We calculated the mean nearest-neighbour distance and density of 8 crystals that contain sodium with MACE-MPA-0+D3(BJ), using MACE, and the results are collected in the table. The mean atomic mass in the table is taken from the formula rather than from the calculations.

<table>
<tr><th>crystal</th><th>mean nearest-neighbour distance (Å)</th><th>mean atomic mass (u)</th><th>density (g/cm³)</th></tr>
<tr><td>NaLaHf2O6 (I-42m)</td><td>2.16</td><td>61.5</td><td>7.71</td></tr>
<tr><td>KNaTa2O6 (R3)</td><td>2.05</td><td>52.0</td><td>6.10</td></tr>
<tr><td>Na2PbO2 (P2_12_12_1)</td><td>2.23</td><td>57.0</td><td>5.78</td></tr>
<tr><td>Na2BiSbO6 (R3)</td><td>2.09</td><td>47.3</td><td>5.76</td></tr>
<tr><td>NaAgO (P4/mmm)</td><td>2.18</td><td>49.0</td><td>5.26</td></tr>
<tr><td>KNa2TaNb2O9 (Pm)</td><td>2.07</td><td>39.7</td><td>5.13</td></tr>
<tr><td>NaCoO2 (P-3m1)</td><td>2.05</td><td>28.5</td><td>4.91</td></tr>
<tr><td>Na2Si2O5 (P4/mmm)</td><td>1.88</td><td>20.2</td><td>3.48</td></tr>
</table>

As a rule, though not a strict one, the crystals with a larger mean nearest-neighbour distance are also those with a higher mean atomic mass. One exception is Na2BiSbO6 compared with KNaTa2O6. Although the mean nearest-neighbour distance of Na2BiSbO6 is larger, at 2.09 Å against 2.05 Å, its mean atomic mass of 47.3 u is lower than the 52.0 u of KNaTa2O6.